Each row of the table is one of 9 crystals of 5 elements, and the columns give its volume per atom, minimum direct gap and formation energy. The numbers were calculated in VASP 6.6.1 with SCAN.

| crystal | structure | volume per atom (Å³) | minimum direct gap (eV) | formation energy (eV/atom) |
|---|---|---|---|---|
| LiTaNbHO6 | R3 | 9.71 | 3.652 | -2.4209 |
| LaTiAlGeO6 | F-43m | 11.06 | 2.943 | -2.9774 |
| KLiTaNbO6 | R3 | 12.46 | 3.250 | -2.7875 |
| BaSrHfTiO6 | F-43m | 13.13 | 2.932 | -3.6321 |
| KCdCO3F | P-6m2 | 13.88 | 2.550 | -1.9426 |
| BaSrHfPbO6 | F-43m | 14.65 | 2.918 | -2.8132 |
| Mg2BeCd2HgS6 | Pm | 22.26 | 2.030 | -1.0052 |
| Mg2BeCd2HgSe6 | Pm | 25.66 | 1.465 | -0.8565 |
| ZrGeSn2Se4S4 | C2 | 29.75 | 1.681 | -0.5759 |

The volume per atom and the minimum direct gap mostly move in opposite directions: a larger volume per atom usually comes with a smaller minimum direct gap. KLiTaNbO6 and LaTiAlGeO6 go against this tendency. KLiTaNbO6 has the larger volume per atom of the two (12.46 Å³ against 11.06 Å³), yet its minimum direct gap (3.250 eV) is larger than that of LaTiAlGeO6 (2.943 eV). Averaging the volume per atom over the 6 crystals that contain oxygen gives 12.48 Å³. The same average over the other crystals gives 25.89 Å³.